# Crystals with the Heusler structure: minimum optical phonon frequency, lattice parameter a, elastic constant C44 and linear thermal expansion coefficient at 300 K

For 17 crystals with the Heusler structure, the minimum optical phonon frequency, lattice parameter a, elastic constant C44 and linear thermal expansion coefficient at 300 K were calculated with PET-OMAD-S using UPET 0.3.1, and the results are given below.

```
crystal  min. optical phonon at Γ (cm⁻¹)  a (Å)  C44 (GPa)  linear thermal expansion at 300 K (×10⁻⁶/K)
AlGaNi2                           144.77   5.73      101.6                                           16
Al2CuRh                           125.99   5.93       97.7                                           15
LiAl2Ru                           226.03   5.97       95.8                                           12
TaInNi2                           137.52   6.10       89.5                                           13
ScInNi2                           118.25   6.18       74.7                                           14
NbWMo2                            179.90   6.33       74.3                                            5
LiIn2Ru                           145.58   6.43       72.1                                           13
LiZnCu2                           130.64   5.78       70.3                                           22
HfInAg2                           110.67   6.67       59.8                                           15
MgAlAg2                            86.85   6.43       54.5                                           22
LiAg2Ge                            90.43   6.29       53.5                                           26
ZrInAu2                            82.63   6.71       52.3                                           14
ScAlPd2                            95.68   6.30       47.1                                           14
YInAg2                             90.70   6.88       42.3                                           18
LiHfPd2                           122.30   6.29       37.6                                           11
YAu2Sn                             75.16   6.93       36.2                                           18
HfAlPd2                            84.00   6.35       26.4                                           13
```

The minimum optical phonon frequency and the elastic constant C44 tend to rise together: a higher minimum optical phonon frequency usually goes with a higher elastic constant C44. Compared with MgAlAg2, LiHfPd2 has a higher minimum optical phonon frequency (122.30 cm⁻¹ against 86.85 cm⁻¹) but a lower elastic constant C44 (37.6 GPa against 54.5 GPa), which runs against the trend. Another exception is found for NbWMo2. With 179.90 cm⁻¹, its minimum optical phonon frequency is higher than the 125.99 cm⁻¹ of Al2CuRh, but its elastic constant C44 (74.3 GPa) is lower than that of Al2CuRh (97.7 GPa).